**Comparison of crystals of two elements by calculated elastic constant C33, shear modulus and Debye temperature**

The table reports elastic constant C33, shear modulus and Debye temperature for 11 crystals of two elements. These values were not measured but calculated, with PET-OMAD-S in UPET 0.3.1.

| crystal | structure | C33 (GPa) | shear modulus (GPa) | elastic Debye temperature (K) |
|---|---|---|---|---|
| CuRu3 | P-6m2 | 431.1 | 128 | 467.1 |
| CO2 | I-42d | 304.8 | 127 | 1049.5 |
| WP | WC type | 481.9 | 124 | 431.6 |
| SnC3 | P-4m2 | 421.3 | 119 | 663.3 |
| ZrN | NiAs type | 493.1 | 114 | 574.3 |
| Ge3N4 | P6_3/m | 396.2 | 79 | 556.3 |
| YGa2 | P6/mmm | 101.2 | 54 | 354.8 |
| CaCu5 | P6/mmm | 187.2 | 44 | 347.8 |
| PdO | P4_2/mmc | 325.3 | 34 | 296.2 |
| Al3Cu | R-3m | 136.9 | 25 | 342.0 |
| BaCd | CsCl type | 46.2 | 13 | 150.7 |

In most cases, the shear modulus is higher where the elastic constant C33 is higher. Counter to the trend, ZrN shows a shear modulus of 114 GPa, which is lower than the 127 GPa found for CO2, even though ZrN has the higher elastic constant C33 (493.1 GPa against 304.8 GPa). A further exception is given by PdO and YGa2: PdO has the higher elastic constant C33 (325.3 GPa against 101.2 GPa), yet its shear modulus of 34 GPa is lower than that of YGa2 (54 GPa).